The table lists the ionisation energy and minimum direct gap of 12 sheets that contain sulfur, which we calculate with LDA in SIESTA. All crystal structures are relaxed beforehand with PBE+D3(BJ).

```
crystal	form	ionisation energy (eV)	minimum direct gap (eV)
Pd3P2S8	3 layers	6.229	1.594
Al2SeS	single layer	5.981	2.623
PtSnSe2S2	3 layers	5.485	0.771
NbS2Cl2	2 layers	5.700	1.422
ZrTi2SnS8	single layer	6.237	0.445
InS	3 layers	6.108	1.067
GeSn3Se7S	2 layers	6.056	0.388
Ga8Se7S	single layer	6.095	2.120
Ga3Se2S	2 layers	5.667	1.596
Pt3Se4S2	single layer	6.057	1.481
MgAu2SiS4	single layer	5.588	1.892
NbSeSBr2	2 layers	5.235	1.333
```

No consistent trend links the minimum direct gap to the ionisation energy among the crystals listed. ZrTi2SnS8 has the highest ionisation energy in the table (6.237 eV), and NbSeSBr2 has the lowest ionisation energy (5.235 eV).